The table lists the volume per atom and Debye temperature of 10 crystals of space group I-4 that contain selenium, calculated with PET-OMat-S in UPET 0.3.1.

```
crystal	volume per atom (Å³)	elastic Debye temperature (K)
LiCdAgSiSe4	25.462	212.6
Ga4Si2SeS	23.131	349.3
InTlCu2Se4	25.968	199.2
CaMgGaAgSe4	28.405	178.1
ScGaCu2Se4	23.632	214.9
VGaCu2Se4	22.490	227.9
CdCuAgSiSe4	24.664	222.3
CdCuAgSnSe4	27.040	189.5
BeAg2SnSe4	25.152	204.3
ZnAg2SiSe4	24.905	209.7
```

The volume per atom ranges from 22.490 Å³ for VGaCu2Se4 to 28.405 Å³ for CaMgGaAgSe4. Volume per atom and Debye temperature are negatively correlated in this set: crystals whose volume per atom is larger mostly have a lower Debye temperature. LiCdAgSiSe4 and BeAg2SnSe4 run counter to this tendency. With 25.462 Å³, LiCdAgSiSe4 has a larger volume per atom than BeAg2SnSe4 with 25.152 Å³, but a higher Debye temperature: 212.6 K compared with 204.3 K. Among the entries, 6 crystals contain silver. Their mean volume per atom is 25.938 Å³, against 23.805 Å³ for the rest of the table.